The density of states near the Fermi level, mean nearest-neighbour distance and work function of 13 films with (110) faces that contain bismuth were calculated with PBEsol. The program was VASP 6.6.1. The results are in the table.

| crystal | crystal structure | film | DOS within 0.2 eV of the Fermi level (states/eV per atom) | mean nearest-neighbour distance (Å) | work function (eV) |
|---|---|---|---|---|---|
| PbBi(110) | P4/mmm | 7.3 Å | 0.57 | 3.37 | 4.0 |
| NaBi(110) | P4/mmm | 12.0 Å | 0.55 | 3.33 | 3.6 |
| CaBi2(110) | Cmcm | 9.1 Å | 0.41 | 3.15 | 2.8 |
| LiBi(110) | P4/mmm | 7.1 Å | 0.46 | 3.13 | 4.2 |
| ScBi(110) | rock salt | 8.4 Å | 0.40 | 2.93 | 4.1 |
| Al2BiSb(110) | – | 8 Å, Bi at the surface | 0.35 | 2.79 | 4.5 |
| GaBi(110) | zinc blende | 6.7 Å | 0.17 | 2.74 | 4.3 |
| DyPtBi(110) | half-Heusler | 4.7 Å | 2.38 | 2.71 | 3.6 |
| LiPd2Bi(110) | P4/mmm | 4.8 Å | 0.36 | 2.63 | 3.9 |
| Ni2AuBi(110) | Heusler | 4.4 Å | 1.19 | 2.58 | 4.5 |
| Ni4Au2SnBi(110) | – | 9 Å, Bi at the surface | 0.63 | 2.58 | 4.5 |
| SrPd2BiP(110) | I4mm | 4.4 Å | 0.53 | 2.52 | 3.7 |
| Ti2Rh2BiAs(110) | – | 8 Å, Bi at the surface | 0.50 | 2.50 | 4.2 |

The density of states near the Fermi level ranges from 0.17 states/eV per atom for GaBi(110) to 2.38 states/eV per atom for DyPtBi(110). Is the density of states near the Fermi level related to the mean nearest-neighbour distance here? The table shows no clear link. A similar mean nearest-neighbour distance does not mean a similar density of states near the Fermi level. GaBi(110) and DyPtBi(110) show this. Their mean nearest-neighbour distance values are 2.74 Å and 2.71 Å. Their density of states near the Fermi level values are 0.17 states/eV per atom and 2.38 states/eV per atom.